Using UPET with PET-OMAD-S, I calculated the density and volume per atom of 10 crystals that contain ruthenium, and these are the values. I list the mean atomic mass for reference. It comes from the formula, not from the calculations.

```
crystal	structure	density (g/cm³)	mean atomic mass (u)	volume per atom (Å³)
RuSiO4	I4_1md	5.87	32.2	9.1
Al2RhRu	Heusler	8.19	64.5	13.1
TiNb5AlRu7	Amm2	9.87	89.1	15.0
Ru2N	I4_1/amd	10.85	72.0	11.0
CuAgRu	I4mm	10.94	90.8	13.8
GaRu2Bi	P2_1	12.21	120.2	16.4
PdRu	P-6m2	12.37	103.7	13.9
PdRu	P-3m1	12.38	103.7	13.9
TaRu	R-3m	14.85	141.0	15.8
TaPtRu2	Heusler	16.14	144.5	14.9
```

Broadly, the mean atomic mass rises with the volume per atom across the table, though not in every case. This does not hold for TiNb5AlRu7 and PdRu (P-6m2). With 15.0 Å³ against 13.9 Å³, TiNb5AlRu7 has the larger volume per atom, yet its mean atomic mass is lower: 89.1 u against 103.7 u. The volume per atom ranges from 9.1 Å³ for RuSiO4 to 16.4 Å³ for GaRu2Bi. TiNb5AlRu7 and TaPtRu2 have nearly the same volume per atom (15.0 Å³ and 14.9 Å³) but clearly different mean atomic masses (89.1 u and 144.5 u).